## Aluminium-doped crystals compared by change in volume per atom and maximum gap near the Fermi level

VASP calculations at the PBE level gave the change in volume per atom and maximum gap near the Fermi level of 12 aluminium-doped crystals shown in the table.

```
crystal    crystal structure                                                              defect  change in volume (%)  max. gap near the Fermi level (eV)
Mg5ZnO6                 P2/m                                          Al-doped, cell of 48 atoms                  0.72                                 3.4
MgHfN2                 I-42d                                          Al-doped, cell of 32 atoms                 −1.83                                 2.5
Ga2O3                   R-3c                                          Al-doped, cell of 40 atoms                 −0.84                                 2.5
Mg2SnO4                 Imma                                          Al-doped, cell of 28 atoms                 −0.01                                 2.1
ScInN2                  R-3m                                          Al-doped, cell of 28 atoms                 −1.60                                 1.8
Zn5SeS4                  R3m                                          Al-doped, cell of 30 atoms                  1.76                                 1.5
ScGaN2                  R-3m  Al-doped, +1% biaxial strain in the (0001) plane, cell of 28 atoms                 −0.27                                 1.4
Mg2ZnCdO4                R3m                                          Al-doped, cell of 32 atoms                 −0.18                                 1.2
ZnSe             zinc blende                                          Al-doped, cell of 32 atoms                  1.78                                 1.1
Ga2AsP                   R3m                                          Al-doped, cell of 28 atoms                  0.01                                 0.8
MnHgTe2                P-4m2                                          Al-doped, cell of 32 atoms                 −0.63                                 0.6
Sn3N4                  Fd-3m                                          Al-doped, cell of 28 atoms                 −2.08                                 0.4
```

- A clear trend of the maximum gap near the Fermi level with the change in volume per atom is not found for these crystals.
- The largest change in volume per atom in the table is that of Al-doped ZnSe, 1.78 %, and the smallest is that of Al-doped Sn3N4, −2.08 %.
- Separating the 4 crystals that contain zinc from the others gives mean changes in volume per atom of 1.02 % and −0.91 %, respectively.